Using VASP at the PBE level, we calculated the volume per atom and density of 13 crystals of space group R-3m. The table summarizes the results. Unlike the other columns, the mean atomic mass comes directly from the formula, not from the calculations.

```
crystal   volume per atom (Å³)  density (g/cm³)  mean atomic mass (u)
K2ICl                    38.96            2.563                  60.1
Mg3ZrN3                  12.64            3.869                  29.5
AsSe2                    24.46            5.270                  77.6
Mn2Sn                    17.95            7.049                  76.2
AlO6                     12.19            2.393                  17.6
As2F3                    13.63            5.040                  41.4
BaTa3O2                  23.08            8.540                 118.7
Zr7B                     22.32            6.039                  81.2
Sb3P2                    23.70            5.987                  85.4
SiGe                     21.98            3.804                  50.4
Ba2Br                    48.92            4.012                 118.2
Be3Cd2S                  14.55            5.400                  47.3
Al3Si2N3                 12.32            3.018                  22.4
```

A higher density mostly goes with a higher mean atomic mass. Mn2Sn departs from this trend: its density of 7.049 g/cm³ exceeds the 4.012 g/cm³ of Ba2Br, yet its mean atomic mass of 76.2 u is lower than the 118.2 u of Ba2Br. The lower density of Ba2Br relative to Mn2Sn arises from its larger volume per atom, 48.92 Å³ compared with 17.95 Å³. This outweighs its higher mean atomic mass. BaTa3O2 has the highest density in the table at 8.540 g/cm³, while AlO6 has the lowest at 2.393 g/cm³.